# Calculated volume per atom and density of crystals with the rock-salt structure that contain platinum

The table lists the volume per atom and density of 12 crystals with the rock-salt structure that contain platinum, as calculated with PBE in VASP 6.6.1. The mean atomic mass in the table is not a result of the calculations but follows from the formula.

| crystal | volume per atom (Å³) | mean atomic mass (u) | density (g/cm³) |
|---|---|---|---|
| PtC | 11.17 | 104 | 15.4 |
| PtB | 11.63 | 103 | 14.7 |
| BePt | 12.70 | 102 | 13.3 |
| AlPt | 16.93 | 111 | 10.9 |
| PtIr | 17.47 | 194 | 18.4 |
| PtGe | 17.71 | 134 | 12.6 |
| PtSe | 18.37 | 137 | 12.4 |
| PtBr | 20.43 | 137 | 11.2 |
| PtSb | 21.20 | 158 | 12.4 |
| PtBi | 23.66 | 202 | 14.2 |
| YPt | 23.97 | 142 | 9.8 |
| KPt | 33.73 | 117 | 5.8 |

Where the density is higher, the volume per atom is mostly smaller. One exception is given by PtBi, whose density (14.2 g/cm³) is higher than that of AlPt (10.9 g/cm³) while its volume per atom (23.66 Å³) is larger than that of AlPt (16.93 Å³). The atoms of PtBi are heavier on average than those of AlPt, with a mean atomic mass of 202 u against 111 u. This is why PtBi is the denser of the two even though its volume per atom is larger, density being the mean atomic mass divided by the volume per atom. The largest volume per atom in the table is found for KPt (33.73 Å³), the smallest for PtC (11.17 Å³). The volumes given by PBE usually exceed measured values slightly. As a result, the densities are slightly too low.